This table gives the maximum shift of a host atom and defect formation energy of 13 point defects in crystals that contain vanadium. The values are results of calculations with r2SCAN in the unnamed code.

```
crystal    crystal structure                                      defect  max. shift of a host atom (Å)  defect formation energy (eV)
Ti2NbVO8                Cmm2  Ti vacancy (site 1 of 2), cell of 23 atoms                           0.31                         7.407
HfVN2                  P-6m2           Hf interstitial, cell of 33 atoms                           0.29                         5.173
Hf2V2SiGe               P4mm            V interstitial, cell of 25 atoms                           0.85                         5.029
Ta2VN3                    P3  Ta vacancy (site 4 of 4), cell of 35 atoms                           0.18                         4.587
VWSi2Ge2                Amm2          Ge-on-V antisite, cell of 36 atoms                           0.15                         4.550
V4W3                  I4/mmm  W vacancy (14-fold site), cell of 34 atoms                           0.07                         3.663
VIr3              Cu3Au type          Ir-on-V antisite, cell of 32 atoms                           0.02                         3.300
TiVRuC                 P-3m1   C vacancy (next to 6 V), cell of 31 atoms                           0.08                         2.121
ZrVP                    Pnma                 V vacancy, cell of 23 atoms                           0.07                         1.971
TiV3Al2C2               P3m1         Al-on-Ti antisite, cell of 32 atoms                           0.01                         1.727
Ti2TaVSi4               Pmm2          Ta-on-V antisite, cell of 32 atoms                           0.14                         0.069
Nb2V2CN3                Imm2          Nb-on-V antisite, cell of 32 atoms                           0.05                         0.061
NbVN2                   Pmm2          Nb-on-V antisite, cell of 32 atoms                           0.04                        -0.024
```

The maximum shift of a host atom and the defect formation energy tend to rise together. Where the maximum shift of a host atom is larger, the defect formation energy is mostly higher too. Not every pair follows this. The Ta-on-V antisite in Ti2TaVSi4 has a maximum shift of a host atom of 0.14 Å, and the Ir-on-V antisite in VIr3 one of 0.02 Å. The defect formation energy of the Ta-on-V antisite in Ti2TaVSi4 is lower, however, at 0.069 eV compared with 3.300 eV. The Nb-on-V antisite in Nb2V2CN3 is a further exception. Its maximum shift of a host atom is larger than that of the Al-on-Ti antisite in TiV3Al2C2, 0.05 Å against 0.01 Å. Yet its defect formation energy is lower, 0.061 eV against 1.727 eV. The maximum shift of a host atom reaches its maximum for the V interstitial in Hf2V2SiGe and its minimum for the Al-on-Ti antisite in TiV3Al2C2. The two values are 0.85 Å and 0.01 Å. On average, the maximum shift of a host atom is 0.38 Å for the 3 crystals that contain silicon, and 0.11 Å for the rest. All defects considered here are neutral. Energies are given for atoms exchanged with the pure elements.